## The bulk modulus, volume per atom and Debye temperature of crystals that contain ruthenium

We calculated the bulk modulus, volume per atom and Debye temperature for 10 crystals that contain ruthenium with PET-OMAD-S in UPET 0.3.1, and the results are listed below.

| crystal | structure | bulk modulus (GPa) | volume per atom (Å³) | elastic Debye temperature (K) |
|---|---|---|---|---|
| ZrHfRu2Sb2 | R3m | 137 | 20.36 | 201.89 |
| LuRu | CsCl type | 131 | 17.76 | 258.77 |
| ZrRu | CsCl type | 184 | 16.84 | 370.97 |
| NbRuCN | P-6m2 | 261 | 11.80 | 383.66 |
| RuAs4 | P-1 | 112 | 18.78 | 394.20 |
| Ti2CuRu | P4mm | 158 | 14.05 | 417.10 |
| Hf2Ru3MoSi3 | Amm2 | 214 | 14.75 | 425.69 |
| IrRu3 | Cu3Au type | 330 | 13.52 | 542.55 |
| Al2CoRu | P4/mmm | 192 | 12.27 | 570.83 |
| Al4Co3Ru | Im-3m | 186 | 11.78 | 611.33 |

The highest bulk modulus belongs to IrRu3 (330 GPa), and the lowest to RuAs4 (112 GPa). The volume per atom and the bulk modulus tend to move in opposite directions: where the volume per atom is larger, the bulk modulus is mostly lower. The trend is not followed by IrRu3 and Al4Co3Ru. The volume per atom of IrRu3 is larger (13.52 Å³, against 11.78 Å³ for Al4Co3Ru), while the bulk modulus of IrRu3, at 330 GPa, is higher than the 186 GPa of Al4Co3Ru.